The following table contains calculated values of the band gaps for 14 crystals of space group R3m that contain boron. The calculations were carried out in FLEUR MaX-R8.1 with PBE. Prior to these calculations, all structures were relaxed with PBEsol. The mean atomic mass is determined by the formula alone and does not come from the calculations.

```
crystal  mean atomic mass (u)  band gap (eV)
NbPb2B                    130           0.00
GaBSbAs                    69           0.66
NbGe2B                     62           0.00
AlBSbAs                    59           0.69
B2SbAs                     55           0.70
AlBAs2                     47           0.44
InBP2                      47           0.00
TaMnB4                     47           0.00
B2SbP                      44           0.37
B2SbN                      39           0.00
GaBP2                      36           0.41
AlBP2                      25           0.47
B2PN                       17           0.22
AlBN2                      16           3.12
```

Along AlBN2 3.12 eV, AlBP2 0.47 eV, AlBAs2 0.44 eV, where only one element moves down its group, each step is accompanied by a fall in the band gap. Within this table, the band gap gives no clear indication of the mean atomic mass. The 4 crystals that contain aluminium have a mean band gap of 1.18 eV, the others one of 0.24 eV. Measured band gaps are usually larger than those calculated with PBE.